Calculated density of states near the Fermi level and Young's modulus of crystals of two elements

The table lists the density of states near the Fermi level and Young's modulus of 8 crystals of two elements, calculated with RPBE in GPAW 26.7.0.

| crystal | structure | DOS within 0.2 eV of the Fermi level (states/eV per atom) | Young's modulus (GPa) |
|---|---|---|---|
| InAs | rock salt | 0.6 | 65.0 |
| ScGa | CsCl type | 0.5 | 79.0 |
| GaP | rock salt | 0.6 | 80.3 |
| HfPt | CsCl type | 0.8 | 90.9 |
| NiSi2 | fluorite | 0.3 | 123.8 |
| AlP | rock salt | 0.3 | 131.0 |
| ScRu | CsCl type | 1.0 | 136.2 |
| TaC | zinc blende | 0.4 | 212.6 |

For the 3 crystals that belong to the CsCl type, the mean density of states near the Fermi level is 0.8 states/eV per atom. The remaining crystals give 0.4 states/eV per atom. The density of states near the Fermi level does not follow the Young's modulus in any evident way in these data.